# Values of surface energy, mean nearest-neighbour distance and density of states near the Fermi level across films that contain carbon

For 14 films that contain carbon, the surface energy, mean nearest-neighbour distance and density of states near the Fermi level were calculated with PBEsol using VASP 6.6.1 and are given below.

| crystal | crystal structure | film | surface energy (J/m²) | mean nearest-neighbour distance (Å) | DOS within 0.2 eV of the Fermi level (states/eV per atom) |
|---|---|---|---|---|---|
| ZrHfC2(100) | P4/nmm | 9.8 Å | 3.70 | 2.2221 | 0.36 |
| InC(0001) | P6_3/mmc | 10.0 Å | 0.52 | 2.2215 | 0.48 |
| HfNb2CN2(010) | Imm2 | 4.4 Å | 1.77 | 2.1568 | 0.47 |
| NbWC(11-20) | P3m1 | 6.2 Å | 3.66 | 2.0802 | 0.82 |
| Sc2CO(10-10) | R-3m | 3.7 Å | 2.32 | 2.0780 | 0.60 |
| W2C(001) | Pbcn | 7.8 Å | 3.75 | 2.0756 | 0.62 |
| ZrTaC2(10-10) | R-3m | 5.6 Å | 3.84 | 2.0725 | 0.55 |
| TiTaC(11-20) | P3m1 | 6.1 Å | 3.30 | 2.0629 | 0.80 |
| Ti8CN3(100) | Cmmm | 3.5 Å | 2.57 | 2.0090 | 1.02 |
| TiVCN(11-20) | R3m | 8.8 Å | 3.04 | 1.9857 | 0.42 |
| TaSi2C3(11-20) | P3m1 | 9.5 Å | 2.23 | 1.8784 | 0.19 |
| Co2C(100) | Pnnm | 6.4 Å | 2.81 | 1.8547 | 1.38 |
| PrNi2B2C(100) | I4/mmm | 3.6 Å | 2.18 | 1.8035 | 1.62 |
| Mg3NiC4(010) | Immm | 6.5 Å | 1.37 | 1.7625 | 0.44 |

Across these crystals, the density of states near the Fermi level does not follow the mean nearest-neighbour distance in any evident way. PrNi2B2C(100) has the highest density of states near the Fermi level in the table at 1.62 states/eV per atom, while TaSi2C3(11-20) has the lowest at 0.19 states/eV per atom.